In this exercise we work with 10 crystals of three elements, whose volume per atom and band gap were computed at the PBE level in the unnamed plane-wave code.

```
crystal	structure	volume per atom (Å³)	band gap (eV)
Pd3PtSi	P6/mmm	20.71	0.00
Nb2SiO3	Amm2	14.12	0.00
ZrTiN	P4/nmm	14.19	0.00
CuSnO	Pmmm	20.09	0.00
Na3Zn2N	P4/mmm	30.93	0.00
Sb2Te3O2	P-4m2	50.27	0.32
MgCdSe2	R-3m	22.33	0.59
GaIn3P4	I-42m	24.92	0.64
LuCuSe2	R-3m	21.20	1.04
Si2GeC3	P6_3mc	11.06	2.26
```

Plotted against each other, volume per atom and band gap would show no clear trend in this table.

Since PBE usually gives volumes slightly above the measured ones, its densities are slightly too low.